Calculations with WC in SIESTA were carried out for 7 crystals of space group R-3m that contain selenium, and the resulting minimum direct gaps are tabulated below. The column of mean atomic masses was derived from the formulas, not from the calculations.

| crystal | mean atomic mass (u) | minimum direct gap (eV) |
|---|---|---|
| NaLaSe2 | 80 | 2.6 |
| AlAgSe2 | 73 | 1.2 |
| KLaSe2 | 84 | 2.5 |
| Pb5Se2S3 | 129 | 0.3 |
| YTlSe2 | 113 | 1.9 |
| RbLaSe2 | 96 | 2.5 |
| LiCoSe2 | 56 | 0.5 |

If the crystals are sorted by mean atomic mass, the values of minimum direct gap show no recognisable trend. For the 3 crystals that contain lanthanum, the minimum direct gap averages 2.5 eV. The remaining crystals average 1.0 eV. The largest minimum direct gap in the table is found for NaLaSe2, at 2.6 eV, and the smallest minimum direct gap for Pb5Se2S3, at 0.3 eV.